Computed density of states near the Fermi level and defect formation energy of point defects in crystals that contain aluminium

We calculated density of states near the Fermi level and defect formation energy for 11 point defects in crystals that contain aluminium. The method was PBEsol and the program was Quantum ESPRESSO 7.5. The results are collected in the table below.

| crystal | crystal structure | defect | DOS within 0.4 eV of the Fermi level (states/eV per atom) | defect formation energy (eV) |
|---|---|---|---|---|
| NbAlCo2 | P4/mmm | Nb vacancy, cell of 31 atoms | 0.724 | 2.41 |
| AlRu | R-3m | Ru vacancy, −1.5% biaxial strain in the (111) plane, cell of 31 atoms | 0.705 | 1.60 |
| Ti2AlN | P6_3/mmc | Al interstitial, cell of 33 atoms | 0.436 | 3.24 |
| Al4CoNiRu2 | R-3m | Co-on-Al antisite (8-fold site), cell of 32 atoms | 0.409 | 2.16 |
| Al2Cu | Cmmm | Cu vacancy, cell of 35 atoms | 0.359 | 0.81 |
| Al3CoCu2 | P4/mmm | Al vacancy (next to 6 Al and 8 Cu), cell of 23 atoms | 0.347 | 1.00 |
| AlCuAg | P3m1 | Ag-on-Cu antisite, cell of 27 atoms | 0.311 | 0.02 |
| ZnAl4Pd | R-3m | Zn-on-Pd antisite, cell of 24 atoms | 0.306 | 2.08 |
| Al10WMo | P312 | Al vacancy (site 4 of 5), cell of 35 atoms | 0.286 | 2.03 |
| Li2AlAuAs2 | R3m | Au-on-Al antisite, cell of 24 atoms | 0.180 | 0.18 |
| AlBAsN | Cm | N vacancy, cell of 35 atoms | 0.158 | 3.94 |

We find no clear trend connecting defect formation energy and density of states near the Fermi level for these crystals.

We treat the defects as neutral. Each energy assumes that atoms are exchanged with the pure elements.